# Density of states near the Fermi level and degree of spin polarisation near the Fermi level of crystals that contain oxygen

The table below lists the density of states near the Fermi level and degree of spin polarisation near the Fermi level of 10 crystals that contain oxygen, calculated with PBEsol in FLEUR MaX-R8.1. Structural relaxation had been carried out beforehand using PBE. Unlike the other columns, the mean atomic mass is determined by the formula alone and is not a result of the calculations.

| crystal | structure | mean atomic mass (u) | DOS within 0.2 eV of the Fermi level (states/eV per atom) | degree of spin polarisation (%) |
|---|---|---|---|---|
| TiFeO3 | R-3 | 30.34 | 0.44 | 100.0 |
| TiVO4 | Cmmm | 27.13 | 0.48 | 98.9 |
| YFeO3 | cubic perovskite | 38.55 | 0.49 | 67.1 |
| Ni2CuO3 | P-3m1 | 38.15 | 0.47 | 65.6 |
| BiFeO3 | R3c | 62.56 | 0.60 | 56.0 |
| TiTaO4 | Cmmm | 48.80 | 0.53 | 51.1 |
| Co2Cu3O5 | R-3m | 38.85 | 1.29 | 44.1 |
| VPbO3 | cubic perovskite | 61.23 | 0.38 | 18.6 |
| BaSrRu2O6 | Fm-3m | 52.31 | 0.58 | 11.6 |
| TaNiO4 | Cmmm | 50.61 | 0.37 | 11.0 |

Of all entries, TiFeO3 shows the highest degree of spin polarisation near the Fermi level, 100.0 %, and TaNiO4 the lowest, 11.0 %. In general, a higher mean atomic mass is accompanied by a lower degree of spin polarisation near the Fermi level. One departure from the trend involves BiFeO3 and TaNiO4: BiFeO3 has the higher mean atomic mass of the two (62.56 u versus 50.61 u) but the higher degree of spin polarisation near the Fermi level (56.0 % versus 11.0 %). Separating the 3 crystals that contain titanium from the others gives mean values of the degree of spin polarisation near the Fermi level of 83.3 % and 39.1 %, respectively.